Calculated Young's modulus, elastic constant C44 and elastic constant C13 of crystals of space group P4/mmm

The table lists the Young's modulus, elastic constant C44 and elastic constant C13 of 12 crystals of space group P4/mmm, calculated with SevenNet-0 in SevenNet 0.13.0. The formula alone fixes the mean atomic mass, so it is not a result of the calculations.

```
crystal,Young's modulus (GPa),mean atomic mass (u),C44 (GPa),C13 (GPa)
GePb3Se4,59,126.26,11.91,9.0
SnPb3S4,58,108.57,12.92,19.3
Fe2SnPbO6,76,53.36,32.08,103.5
TaNbPb2O6,144,78.42,32.13,94.1
HfVN2,161,64.36,36.98,177.1
NiAg,122,83.28,50.25,104.1
Sr2ZrTaO6,187,54.34,51.13,84.1
CrGa2Fe,108,61.82,61.24,106.4
Ca2ZrTiO6,223,31.52,72.13,90.4
LaGa2BiO6,210,58.33,85.45,123.5
Ba2HfTiO6,245,59.70,98.74,97.0
SrGe2PbO6,237,53.61,115.54,108.8
```

Where the Young's modulus is higher, the elastic constant C44 tends to be higher as well. The tendency does not hold for HfVN2 against CrGa2Fe. With a Young's modulus of 161 GPa against 108 GPa, HfVN2 still has an elastic constant C44 of 36.98 GPa, which is lower than the 61.24 GPa of CrGa2Fe.